**Transverse speed of sound, elastic constant C11, formation energy and Young's modulus of crystals that contain aluminium**

Using MACE-MPA-0 as implemented in MACE 0.3.16, we obtain the transverse speed of sound, elastic constant C11, formation energy and Young's modulus of 13 crystals that contain aluminium, shown in the table.

```
crystal             transverse speed of sound (km/s)  C11 (GPa)  formation energy (eV/atom)  Young's modulus (GPa)
Ba2AlOsS6 (Fm-3m)                              1.884     107.59                      −0.953                  50.77
MnAlCdCu (P4mm)                                2.462     144.81                      −0.050                 113.47
Zn2Al3GaO8 (R-3m)                              4.322     325.50                      −2.559                 233.10
AlCuSn2O6 (R3)                                 3.226     294.90                      −1.780                 171.89
Al2SiSnO6 (R3)                                 3.565     333.22                      −2.420                 164.53
Nb2AlCo (F-43m)                                1.272     194.46                      −0.017                  34.67
Al3CoAg2 (P3m1)                                2.408     147.12                      −0.133                 100.14
Nb6AlSiC4 (P-6m2)                              3.954     356.89                      −0.571                 276.05
Ba2NbAlO6 (P4/mmm)                             3.895     272.36                      −2.963                 227.66
Al2CoNi2 (I4/mmm)                              3.390     218.31                      −0.493                 197.30
AlCu2Mo (P4/mmm)                               2.690     259.62                      −0.008                 153.65
TiAl3O6 (R3)                                   5.218     408.18                      −3.068                 283.76
YZnAlPd (F-43m)                                1.082     117.86                      −0.615                  22.17
```

The data show a broad trend in which the transverse speed of sound is higher where the Young's modulus is higher. AlCuSn2O6 departs from this trend: its Young's modulus is higher than that of Al2SiSnO6 (171.89 GPa against 164.53 GPa), yet its transverse speed of sound is lower (3.226 km/s against 3.565 km/s).

TiAl3O6 has the highest transverse speed of sound in the table (5.218 km/s), and YZnAlPd has the lowest transverse speed of sound (1.082 km/s). Crystals that contain oxygen, 5 in number, reach a mean transverse speed of sound of 4.045 km/s, while the others reach 2.393 km/s.